Crystals that contain palladium: degree of spin polarisation near the Fermi level and maximum atomic spin moment

Calculations with LDA in FLEUR gave the degree of spin polarisation near the Fermi level and maximum atomic spin moment shown here. The table contains 13 crystals that contain palladium. These calculations start from structures relaxed with PBE.

```
crystal,structure,degree of spin polarisation (%),max. spin moment of an atom (μB)
MnPd2Sb,Heusler,19,3.9
Fe2Pd3Pt3,P4mm,41,3.2
MnCoNiPd,Pmmm,13,3.1
FePd,R-3m,68,2.9
Fe2CoPd,R3m,62,2.7
Fe2CoPd,P4/mmm,60,2.7
Fe3PdN,Pm-3m,54,2.4
CoNiPd2,P4/mmm,79,1.9
CoNiPd,P3m1,71,1.8
Co2Pd,C2/m,73,1.8
Ni5Pd3,I4/mmm,74,0.8
Ni2PdPt,Pmmm,54,0.7
Ni7Pd,Pmmm,79,0.7
```

Crystals with a larger maximum atomic spin moment mostly have a lower degree of spin polarisation near the Fermi level. This is a tendency, and exceptions occur. Against the trend, the degree of spin polarisation near the Fermi level of CoNiPd2 is higher than that of Ni2PdPt, at 79 % against 54 %. This holds although the maximum atomic spin moment of CoNiPd2 is larger, at 1.9 μB against 0.7 μB.